Mean nearest-neighbour distance and formation energy computed for crystals that contain silicon

For 7 crystals that contain silicon, mean nearest-neighbour distance and formation energy were computed at the LAK level with VASP, as listed below.

```
crystal    structure  mean nearest-neighbour distance (Å)  formation energy (eV/atom)
SiPb3           P3m1                               2.8464                        0.37
SiGeSn2          R3m                               2.6403                        0.24
Si3Ge5Pb2       Imm2                               2.5076                        0.19
FeSi           P2_13                               2.2729                        0.03
Ti3NiSi8       Pm-3m                               2.3461                        0.02
Ta2VSi6         Fmmm                               2.6140                       -0.26
HfSi2SnO8      I-4m2                               1.7062                       -2.98
```

The formation energy and the mean nearest-neighbour distance tend to increase together across the table. Counterexample: FeSi, formation energy 0.03 eV/atom, mean nearest-neighbour distance 2.2729 Å, against Ta2VSi6, formation energy -0.26 eV/atom, mean nearest-neighbour distance 2.6140 Å. The formation energy is higher for FeSi, the mean nearest-neighbour distance smaller.